## Band gap and mean nearest-neighbour distance of single layers

This table covers 11 single layers. It shows the band gap and mean nearest-neighbour distance of each. The values were computed with rVV10, using the unnamed code.

```
crystal       band gap (eV)  mean nearest-neighbour distance (Å)
CaCl2O4                2.74                                1.728
NiIClO8                1.02                                1.679
InGe2SbS5              0.93                                2.692
Al2Bi2As3Br3           0.89                                2.534
Al2Bi2As3Cl3           0.88                                2.447
Al2Bi2As3I3            0.85                                2.644
Bi2Te3                 0.81                                3.146
SnBiSbS4               0.72                                2.814
Bi4Sb2Te8S             0.70                                3.073
Sn4Se7S                0.64                                2.731
CoPd5I2                0.00                                2.756
```

The mean nearest-neighbour distance mostly falls as the band gap grows. A few crystals may break this pattern. Bi2Te3 and Sn4Se7S go against this tendency. Bi2Te3 has the larger band gap, 0.81 eV against 0.64 eV. Yet its mean nearest-neighbour distance is larger, 3.146 Å against 2.731 Å. Of all crystals here, Bi2Te3 has the largest mean nearest-neighbour distance. Its value is 3.146 Å. The smallest mean nearest-neighbour distance is that of NiIClO8, at 1.679 Å.